# Results for crystals of space group C2/c: volume per atom, minimum direct gap and effective electron mass

Calculated quantities: volume per atom, minimum direct gap and effective electron mass. Set: 7 crystals of space group C2/c. Method: PBE. Program: CP2K.

```
crystal    volume per atom (Å³)  minimum direct gap (eV)  electron mass (mₑ)
Cs4SnO4                   27.77                     2.32               0.516
CuSbS2                    21.90                     0.89               0.436
AgBiO2                    16.62                     1.45               0.467
GeO2                      16.56                     3.29               0.488
LaTaO4                    14.09                     4.34               1.102
AlCuSi2O6                 14.08                     2.66               0.634
GaCuSi2O6                 14.08                     1.99               0.625
```

- Effective electron mass ranges from 0.436 mₑ for CuSbS2 to 1.102 mₑ for LaTaO4.
- In general, where the effective electron mass is larger, the minimum direct gap is larger too.
- GaCuSi2O6 and GeO2 deviate from this tendency. GaCuSi2O6 has the larger effective electron mass of the two (0.625 mₑ against 0.488 mₑ), yet its minimum direct gap is smaller than that of GeO2 (1.99 eV against 3.29 eV).